The table below lists the density of states near the Fermi level and defect formation energy of 15 point defects in crystals that contain niobium, all calculated with PBE in VASP.

| crystal | crystal structure | defect | DOS within 0.4 eV of the Fermi level (states/eV per atom) | defect formation energy (eV) |
|---|---|---|---|---|
| HfTi2NbN4 | P3m1 | Hf vacancy, cell of 31 atoms | 0.3 | 2.18 |
| NbMo | Cmmm | Nb-on-Mo antisite, cell of 32 atoms | 0.7 | 0.25 |
| Nb3Pb | Pm-3n | Nb-on-Pb antisite, cell of 32 atoms | 1.0 | -1.13 |
| NbVN2 | Pmm2 | O interstitial, cell of 33 atoms | 0.2 | 2.92 |
| HfNbAlC | P-3m1 | Hf vacancy, cell of 31 atoms | 0.5 | 5.66 |
| TaNbCo4 | F-43m | Ta vacancy, cell of 23 atoms | 1.5 | 2.38 |
| HfNbC2 | Pmmn | Nb vacancy, cell of 31 atoms | 0.3 | 6.15 |
| NbH2 | fluorite | H vacancy, cell of 23 atoms | 0.4 | 0.00 |
| Nb | bcc | N interstitial, cell of 33 atoms | 1.2 | -2.56 |
| Nb6AlSiC4 | P-6m2 | Al vacancy, cell of 47 atoms | 0.4 | 2.79 |
| NbMoN2 | P6_3/mmc | H interstitial, cell of 33 atoms | 0.3 | 1.64 |
| TaNb3P4 | Pm | Nb vacancy (site 2 of 3), cell of 31 atoms | 0.6 | 2.27 |
| NbN | WC type | O interstitial, −0.5% biaxial strain in the (0001) plane, cell of 37 atoms | 0.1 | 0.65 |
| TaNbN2 | Amm2 | Nb-on-Ta antisite, +3% biaxial strain in the (11-20) plane, cell of 32 atoms | 0.2 | -0.19 |
| Ti2NbN3 | I4/mmm | N vacancy (next to 4 Nb and 2 Ti), cell of 29 atoms | 0.5 | 1.72 |

We looked for a trend between the density of states near the Fermi level and the defect formation energy here and found none worth stating. Of the crystals in the table, 3 contain carbon. Their mean defect formation energy is 4.87 eV, while the others have a mean of 0.84 eV. Sorted from the highest defect formation energy to the lowest defect formation energy, the list starts with the Nb vacancy in HfNbC2 at 6.15 eV and ends with the N interstitial in Nb at -2.56 eV. The defects are neutral, and their energies refer to atoms exchanged with the pure elements.